# Table of mean nearest-neighbour distance and Young's modulus for crystals that contain antimony

Below are 8 crystals that contain antimony. Their mean nearest-neighbour distance and Young's modulus come from calculations with PBEsol in VASP.

```
crystal         structure  mean nearest-neighbour distance (Å)  Young's modulus (GPa)
Be2SiSnSb4            I-4                                 2.50                     86
MnIrSb       half-Heusler                                 2.61                    123
Sc4Sb3P             Pm-3m                                 2.84                    108
Nb4Fe4Sb3As         P-43m                                 2.51                    234
Rb2NbSbO6           Fm-3m                                 2.17                    298
K3SbTe4             I-43m                                 3.01                     11
AlGaIn2Sb4           Pmm2                                 2.71                     60
Al2GaIn3Sb6         P-4m2                                 2.71                     63
```

The mean nearest-neighbour distance is largest for K3SbTe4, at 3.01 Å. It is smallest for Rb2NbSbO6, at 2.17 Å. There is a trend in the table. Crystals with a larger mean nearest-neighbour distance tend to have a lower Young's modulus. MnIrSb does not fit the trend when compared with Be2SiSnSb4. It has the larger mean nearest-neighbour distance of the two (2.61 Å and 2.50 Å). However, its Young's modulus is higher (123 GPa and 86 GPa). For mean nearest-neighbour distance, Be2SiSnSb4 and Nb4Fe4Sb3As are almost equal (2.50 Å and 2.51 Å). For Young's modulus, they are clearly apart (86 GPa and 234 GPa).

Not all of these crystals may be possible to make. Calculations like these cannot tell. Some exist only on paper.